Using MACE-MPA-0 as implemented in MACE 0.3.16, the surface energy and mean nearest-neighbour distance of 9 films with (010) faces that contain carbon were calculated. The results are shown below.

<table>
<tr><th>crystal</th><th>crystal structure</th><th>film</th><th>surface energy (J/m²)</th><th>mean nearest-neighbour distance (Å)</th></tr>
<tr><td>TaNbCN(010)</td><td>Cm</td><td>4.5 Å</td><td>2.414</td><td>2.0986</td></tr>
<tr><td>Zr4CN3(010)</td><td>C2/m</td><td>4.8 Å</td><td>2.498</td><td>2.1408</td></tr>
<tr><td>Ta3CN2(010)</td><td>Amm2</td><td>4.6 Å</td><td>2.675</td><td>2.0304</td></tr>
<tr><td>Si2GeC(010)</td><td>Cm</td><td>5.2 Å</td><td>1.112</td><td>2.0029</td></tr>
<tr><td>ZrTa2C3(010)</td><td>Pmmn</td><td>4.6 Å</td><td>2.006</td><td>2.1542</td></tr>
<tr><td>WSiC2(010)</td><td>Pmn2_1</td><td>13.3 Å</td><td>3.086</td><td>1.8946</td></tr>
<tr><td>SiGe2C(010)</td><td>Cm</td><td>4.7 Å</td><td>0.700</td><td>1.9885</td></tr>
<tr><td>TaNbCS(010)</td><td>Imm2</td><td>7.9 Å</td><td>1.575</td><td>2.2642</td></tr>
<tr><td>Mo2C(010)</td><td>Pbcn</td><td>12.1 Å</td><td>2.949</td><td>2.0823</td></tr>
</table>

Among these crystals, WSiC2(010) has the highest surface energy, at 3.086 J/m², and SiGe2C(010) the lowest, at 0.700 J/m². The surface energy does not follow the mean nearest-neighbour distance in any clear way here.